Calculated distance to the site's neighbours and change in volume per atom are given for 7 point defects in crystals that contain zinc. The calculations were done with SevenNet-l3i5 in SevenNet.

| crystal | crystal structure | defect | mean distance to neighbours (Å) | change in volume (%) |
|---|---|---|---|---|
| ZnPd6Pb | P4/mmm | Cd-doped, cell of 32 atoms | 2.857 | -0.78 |
| MgZn5O6 | Cm | 20% Fe | 2.043 | 1.04 |
| ZnTe | zinc blende | In-doped, cell of 32 atoms | 2.841 | 1.12 |
| Mg4Zn3O7 | R-3m | 11.1% In | 2.226 | 2.71 |
| ZnCu2SiSe4 | I-4 | Sb-doped, cell of 32 atoms | 2.638 | 2.74 |
| Zn | hcp | 6.25% Cd | 2.913 | 3.67 |
| Mg3ZnO4 | Cmmm | 16.7% Sb, −1% biaxial strain in the (001) plane | 2.353 | 10.51 |

For these crystals, the change in volume per atom cannot be told from the distance to the site's neighbours. No clear relation is found.